**Table of formation energy and mean nearest-neighbour distance for crystals that contain molybdenum**

Each row holds one of 10 crystals that contain molybdenum. The columns give the formation energy and mean nearest-neighbour distance, calculated with r2SCAN in VASP 6.6.1.

| crystal | structure | formation energy (eV/atom) | mean nearest-neighbour distance (Å) |
|---|---|---|---|
| TiMoCN | Pm | -0.90 | 2.090 |
| Nb2CrMoN2 | P4mm | -0.88 | 2.127 |
| NbMo2N3 | P-6 | -0.71 | 2.036 |
| CrMo2N3 | P-6m2 | -0.43 | 2.115 |
| WMoN2 | P-3m1 | -0.39 | 2.178 |
| TaMoSi3Ge | Amm2 | -0.30 | 2.655 |
| W3MoSi6Ge2 | C2/m | -0.22 | 2.603 |
| PtIrRuMo3 | Amm2 | -0.13 | 2.727 |
| NbRu6Mo | P4/mmm | -0.08 | 2.700 |
| WMo | Imma | 0.00 | 2.739 |

The largest value of the formation energy is 0.00 eV/atom, for WMo. The smallest is -0.90 eV/atom, for TiMoCN. The formation energy and the mean nearest-neighbour distance tend to rise together. Where the formation energy is higher, the mean nearest-neighbour distance is mostly larger too. Against the trend, the mean nearest-neighbour distance of NbMo2N3 is smaller than that of TiMoCN, at 2.036 Å against 2.090 Å. This holds although the formation energy of NbMo2N3 is higher, at -0.71 eV/atom against -0.90 eV/atom. For the 5 crystals that contain nitrogen, the formation energy averages -0.66 eV/atom. For all others it averages -0.15 eV/atom.